## Table of density and density of states near the Fermi level for crystals that contain arsenic

The table below lists the density and density of states near the Fermi level of 14 crystals that contain arsenic, as calculated with PBE in CP2K. Mean atomic masses were derived from the formulas and are not outputs of the calculations. With PBE, slightly larger volumes than measured are typically obtained, which leads to slightly low densities.

<table>
<tr><th>crystal</th><th>mean atomic mass (u)</th><th>density (g/cm³)</th><th>DOS within 0.2 eV of the Fermi level (states/eV per atom)</th></tr>
<tr><td>In2BAs3 (P3m1)</td><td>78</td><td>5.261</td><td>0.069</td></tr>
<tr><td>Sc2AlAs3 (P-6m2)</td><td>57</td><td>4.605</td><td>0.192</td></tr>
<tr><td>ZrHfAsC (P4/mmm)</td><td>89</td><td>8.876</td><td>0.323</td></tr>
<tr><td>KSrFe4As4 (C2/m)</td><td>65</td><td>5.636</td><td>0.882</td></tr>
<tr><td>AlBAsN (Pmm2)</td><td>32</td><td>4.225</td><td>0.213</td></tr>
<tr><td>Ga4As2PN (R3m)</td><td>59</td><td>4.887</td><td>0.078</td></tr>
<tr><td>Lu2Ga2SbAsP2 (Pmm2)</td><td>94</td><td>5.507</td><td>0.162</td></tr>
<tr><td>Lu2AlAs3 (P-6m2)</td><td>100</td><td>7.458</td><td>0.182</td></tr>
<tr><td>TiNbAsC (P4/mmm)</td><td>57</td><td>6.547</td><td>0.570</td></tr>
<tr><td>NbSiAs (P4/nmm)</td><td>65</td><td>6.617</td><td>0.201</td></tr>
<tr><td>Ga4Sb3As (Cmmm)</td><td>90</td><td>6.498</td><td>0.484</td></tr>
<tr><td>AlGa2AsN4 (P-42m)</td><td>37</td><td>4.902</td><td>0.106</td></tr>
<tr><td>CoAuAs2 (P-3m1)</td><td>101</td><td>9.810</td><td>0.727</td></tr>
<tr><td>TaAs (WC type)</td><td>128</td><td>12.073</td><td>0.149</td></tr>
</table>

The lowest density was calculated for AlBAsN, 4.225 g/cm³, whereas TaAs reaches the highest density in the set, 12.073 g/cm³. In general, the mean atomic mass is higher where the density is higher. Compare TiNbAsC and In2BAs3: the density is higher for TiNbAsC (6.547 g/cm³ against 5.261 g/cm³), whereas the mean atomic mass of TiNbAsC is lower (57 u against 78 u). This does not follow the tendency. In2BAs3 is less dense than TiNbAsC despite its heavier atoms. This follows from the larger volume per atom of In2BAs3, 24.47 Å³ against 14.44 Å³. Similarly, the results for NbSiAs and Lu2Ga2SbAsP2 do not fit the tendency. With 6.617 g/cm³ and 5.507 g/cm³, respectively, the density is higher for NbSiAs, but the mean atomic mass of NbSiAs, 65 u, is lower than that of Lu2Ga2SbAsP2, 94 u. The volume per atom is 28.19 Å³ for Lu2Ga2SbAsP2 and 16.39 Å³ for NbSiAs. This difference accounts for the lower density of Lu2Ga2SbAsP2, even though its atoms are heavier. The mean density is 4.671 g/cm³ among the 3 crystals that contain nitrogen and 7.172 g/cm³ among those that do not.